# Point defects in crystals that contain oxygen: calculated distance to the site's neighbours and change in volume per atom

Using PBEsol calculations run in SIESTA 5.4.2, the distance to the site's neighbours and change in volume per atom were determined for 7 point defects in crystals that contain oxygen. The results are shown below.

| crystal | crystal structure | defect | mean distance to neighbours (Å) | change in volume (%) |
|---|---|---|---|---|
| MgZnO2 | P3m1 | 12.5% La | 2.25 | 4.988 |
| Ag4SO | P-43m | F-doped, cell of 24 atoms | 2.18 | 2.060 |
| ScTaO4 | I-4m2 | 12.5% F | 2.20 | 2.031 |
| Li2NbBiO6 | R-3 | W-doped, cell of 40 atoms | 1.93 | 0.688 |
| CdO | wurtzite | In-doped, −1% biaxial strain in the (0001) plane, cell of 36 atoms | 2.10 | 0.089 |
| La2BiO2 | I4/mmm | 25% Lu | 2.19 | −4.746 |
| Ba2H3NO6 | P-62m | La-doped, cell of 24 atoms | 2.70 | −6.291 |

Here the distance to the site's neighbours varies without any evident dependence on the change in volume per atom.